Using GFN1-xTB in tblite 0.8.0, we computed the outward shift of the neighbours and maximum shift of a host atom of 6 point defects in crystals that contain ruthenium. The table summarizes these results.

```
crystal,crystal structure,defect,mean outward shift of neighbours (Å),max. shift of a host atom (Å)
RuO2,Pa-3,"Ru vacancy, cell of 23 atoms",0.5,0.48
TiRu3O8,R-3,"O vacancy (next to 2 Ru and 1 Ti), cell of 23 atoms",0.1,0.25
Nb7Ru,I4/mmm,"Ru vacancy, cell of 31 atoms",0.1,0.06
Ru,hcp,"Ru vacancy, cell of 35 atoms",0.0,0.03
IrRu3O8,C2/m,"O vacancy (site 3 of 3), cell of 23 atoms",-0.1,0.12
Ru3PbO8,Cmmm,"O vacancy (next to 1 O, 1 Pb and 2 Ru), cell of 23 atoms",-0.3,0.82
```

No systematic dependence of the outward shift of the neighbours on the maximum shift of a host atom appears in these data. The maximum shift of a host atom reaches its maximum of 0.82 Å for the O vacancy in Ru3PbO8. Its minimum, 0.03 Å, belongs to the Ru vacancy in Ru.